Minimum optical phonon frequency, Debye temperature and mean nearest-neighbour distance of crystals of space group R3m

Collected here are 11 crystals of space group R3m together with their minimum optical phonon frequency, Debye temperature and mean nearest-neighbour distance, as calculated in MACE 0.3.16 with MACE-MPA-0.

\begin{tabular}{lrrr}
\hline
crystal & min. optical phonon at Γ (cm⁻¹) & elastic Debye temperature (K) & mean nearest-neighbour distance (Å) \\
\hline
Zn6CdTe5Se2 & 20.39 & 206 & 2.617 \\
AgInTe2 & 23.50 & 116 & 2.799 \\
Zn5Cd2O7 & 28.64 & 327 & 2.022 \\
In5As2P2N & 31.36 & 244 & 2.479 \\
Zn2CdCu2O5 & 35.04 & 296 & 2.010 \\
Si5Ge9 & 40.64 & 375 & 2.420 \\
CdZnS2 & 55.53 & 261 & 2.410 \\
Mg2TeS & 62.49 & 249 & 2.576 \\
Mg4Zn3O7 & 66.87 & 634 & 2.135 \\
AlCuO2 & 101.29 & 403 & 1.828 \\
HfSnO3 & 111.51 & 359 & 2.086 \\
\hline
\end{tabular}

The Debye temperature and the minimum optical phonon frequency largely go together: a higher Debye temperature usually comes with a higher minimum optical phonon frequency. One exception is Zn5Cd2O7, which has a higher Debye temperature than Mg2TeS (327 K against 249 K) but a lower minimum optical phonon frequency (28.64 cm⁻¹ against 62.49 cm⁻¹). Mg4Zn3O7 and HfSnO3 also go against the tendency. With 634 K for Mg4Zn3O7 and 359 K for HfSnO3, Mg4Zn3O7 has the higher Debye temperature, and yet its minimum optical phonon frequency of 66.87 cm⁻¹ is lower than that of HfSnO3 at 111.51 cm⁻¹. Of the crystals in the table, HfSnO3 has the highest minimum optical phonon frequency, at 111.51 cm⁻¹, while Zn6CdTe5Se2 has the lowest, at 20.39 cm⁻¹.